### Crystals of space group Pm-3m: mean nearest-neighbour distance, elastic constant C44, Poisson's ratio and elastic constant C11

The 10 crystals of space group Pm-3m in the table below were treated with PBEsol in Quantum ESPRESSO, and their calculated mean nearest-neighbour distance, elastic constant C44, Poisson's ratio and elastic constant C11 are listed.

```
crystal  mean nearest-neighbour distance (Å)  C44 (GPa)  Poisson's ratio  C11 (GPa)
K3SF                                   2.700       11.0            0.251      62.37
Mg3GaAs                                2.691        8.6            0.328      81.41
Ca3PbO                                 2.598       53.1            0.175     110.62
Sb                                     3.061        9.2            0.334     158.51
Sc3InO                                 2.378       73.3            0.232     198.09
Sc3GaO                                 2.328       70.5            0.231     226.12
Sc3InC                                 2.437       84.4            0.173     231.00
Ti3CdC                                 2.269       94.7            0.220     338.76
Ti4C3N                                 2.134      193.8            0.201     585.84
Zr3HfN4                                2.269      122.7            0.250     614.27
```

- Sb shows the largest mean nearest-neighbour distance (3.061 Å) and Ti4C3N the smallest (2.134 Å).
- Broadly speaking, the elastic constant C44 and the mean nearest-neighbour distance move in opposite directions: where the former is higher, the latter is usually smaller.
- This tendency is not without exceptions. Sc3InC has a higher elastic constant C44 than Sc3GaO (84.4 GPa against 70.5 GPa), yet its mean nearest-neighbour distance is larger (2.437 Å against 2.328 Å).